**Crystals of three elements: degree of spin polarisation near the Fermi level, net spin moment per atom and density of states near the Fermi level**

This table holds calculated degree of spin polarisation near the Fermi level, net spin moment per atom and density of states near the Fermi level for 9 crystals of three elements. The method is PBEsol, and the program is FLEUR MaX-R8.1. Before these calculations, the structures had been relaxed with PBE. The mean atomic mass is not a calculated result. It follows from the formula.

\begin{tabular}{lrrrrr}
\hline
crystal & structure & degree of spin polarisation (\%) & mean atomic mass (u) & net moment per atom (μB) & DOS within 0.2 eV of the Fermi level (states/eV per atom) \\
\hline
VCr3C4 & Pmmm & 31.42 & 31.87 & 0.297 & 0.9 \\
LaFeSi & I4\_1md & 42.23 & 74.28 & 0.528 & 1.3 \\
Li2FeTe2 & P-4m2 & 95.68 & 64.98 & 0.795 & 1.0 \\
Co3Ni3Cu2 & R-3m & 75.61 & 60.00 & 0.844 & 1.4 \\
MnZnPd2 & Pmmm & 14.37 & 83.29 & 1.092 & 0.3 \\
Co2NiPt & Pmmm & 71.65 & 92.91 & 1.176 & 1.1 \\
Fe5CuRh4 & P4/m & 76.32 & 75.44 & 1.949 & 1.0 \\
Fe5NiRh4 & P4/m & 79.34 & 74.96 & 2.024 & 1.2 \\
Mn3Co3Pt2 & P4mm & 31.69 & 91.47 & 2.035 & 1.0 \\
\hline
\end{tabular}

Crystals with a higher mean atomic mass mostly have a larger net spin moment per atom too. Co3Ni3Cu2 and LaFeSi are one counterexample. The mean atomic mass of LaFeSi (74.28 u) is higher than that of Co3Ni3Cu2 (60.00 u), but the net spin moment per atom of LaFeSi (0.528 μB) is smaller than that of Co3Ni3Cu2 (0.844 μB).

Compare MnZnPd2 with Fe5NiRh4 as well. The mean atomic mass is higher for MnZnPd2 (83.29 u) than for Fe5NiRh4 (74.96 u), and still the net spin moment per atom of MnZnPd2 is smaller: 1.092 μB against 2.024 μB. The mean atomic mass of LaFeSi is 74.28 u, that of Fe5CuRh4 75.44 u, close to each other. Yet the net spin moment per atom is 0.528 μB for LaFeSi and 1.949 μB for Fe5CuRh4.